The table lists the defect formation energy and maximum gap near the Fermi level of 9 carbon vacancies, calculated with PBEsol in the unnamed code.

| crystal | crystal structure | defect | defect formation energy (eV) | max. gap near the Fermi level (eV) |
|---|---|---|---|---|
| K2CO3 | C2/c | C vacancy, cell of 35 atoms | 6.707 | 2.493 |
| C | diamond | C vacancy, cell of 53 atoms | 6.229 | 2.010 |
| BC2N | P222_1 | C vacancy (next to 2 C and 2 N), −0.8% biaxial strain in the (010) plane, cell of 63 atoms | 4.829 | 1.400 |
| SiC | R3m | C vacancy (site 5 of 5), cell of 69 atoms | 4.232 | 1.479 |
| Y2CN2O2 | P6_3/mmc | C vacancy, cell of 41 atoms | 3.478 | 2.701 |
| Si2C3 | R3m | C vacancy (site 1 of 6), cell of 39 atoms | 3.433 | 0.202 |
| GeC | P3m1 | C vacancy (site 3 of 5), cell of 29 atoms | 2.544 | 0.537 |
| VGaC2 | Cm | C vacancy (site 8 of 10), cell of 39 atoms | −0.091 | 0.317 |
| GeC3 | P-4m2 | C vacancy (next to 2 C), cell of 31 atoms | −0.524 | 0.289 |

The maximum gap near the Fermi level ranges from 0.202 eV for the C vacancy in Si2C3 to 2.701 eV for the C vacancy in Y2CN2O2. Crystals with a larger maximum gap near the Fermi level mostly have a higher defect formation energy as well, though not without exception.

Against this tendency, the C vacancy in Y2CN2O2 combines a larger maximum gap near the Fermi level than the C vacancy in C (2.701 eV against 2.010 eV) with a defect formation energy that is lower (3.478 eV against 6.229 eV). The tendency also fails for the C vacancy in VGaC2 relative to the C vacancy in Si2C3: despite a larger maximum gap near the Fermi level (0.317 eV against 0.202 eV), the C vacancy in VGaC2 shows a lower defect formation energy, namely −0.091 eV against 3.433 eV.

Defect energies are for neutral defects, with atoms exchanged with the pure elements.